Calculations with MACE-MPA-0 in MACE give the density and volume per atom of the 15 crystals that contain oxygen collected in the table. Unlike the other columns, the mean atomic mass was not calculated but taken from the formula.

| crystal | structure | density (g/cm³) | volume per atom (Å³) | mean atomic mass (u) |
|---|---|---|---|---|
| Al2SiO5 | Pnnm | 3.04 | 11.1 | 20.3 |
| Ca2SeSO6 | Pmn2_1 | 3.26 | 14.6 | 28.7 |
| AlGa3O6 | R32 | 5.72 | 9.6 | 33.2 |
| TiNbGe2O8 | C222 | 4.70 | 12.2 | 34.5 |
| Zr4TiSn3O16 | Pmm2 | 5.55 | 12.8 | 42.7 |
| Na3BiO4 | I-42m | 3.99 | 17.8 | 42.7 |
| Mg2Te3O8 | C2/c | 4.69 | 15.2 | 43.0 |
| TaNbGa2O8 | P2 | 6.78 | 11.1 | 45.1 |
| Ba2SrCaNb2O9 | P-3m1 | 5.05 | 16.0 | 48.8 |
| HfSn3O8 | P-4m2 | 7.90 | 11.6 | 55.2 |
| Y2AuO4 | I4/mmm | 7.43 | 14.0 | 62.7 |
| Hf3NbO8 | C222 | 7.45 | 14.0 | 63.0 |
| SbO | Pm-3m | 6.71 | 17.0 | 68.9 |
| ZrHfTi2Pb4O12 | Imm2 | 7.93 | 14.5 | 69.3 |
| PtO2 | P4_2/mnm | 11.13 | 11.3 | 75.7 |

By and large, density and mean atomic mass rise together in this table, with a higher density usually meaning a higher mean atomic mass. The tendency has exceptions. One is AlGa3O6, which has a higher density than Mg2Te3O8 (5.72 g/cm³ against 4.69 g/cm³) but a mean atomic mass of 33.2 u, lower than the 43.0 u of Mg2Te3O8. Density is the mean atomic mass divided by the volume per atom. For Mg2Te3O8 the mean atomic mass is larger than for AlGa3O6, but the volume per atom is 15.2 Å³ against 9.6 Å³, and this extra room is why Mg2Te3O8 ends up less dense. Another counter-example is provided by HfSn3O8 and SbO. Of the two, HfSn3O8 has the higher density (7.90 g/cm³ against 6.71 g/cm³), but its mean atomic mass (55.2 u) is lower than that of SbO (68.9 u). The heavier atoms of SbO would by themselves make it denser than HfSn3O8. They occupy more space, however, at 17.0 Å³ per atom against 11.6 Å³, and this is what makes SbO the less dense crystal, because density is the mean atomic mass divided by the volume per atom. The 3 crystals that contain hafnium have a mean density of 7.76 g/cm³, the others one of 5.67 g/cm³.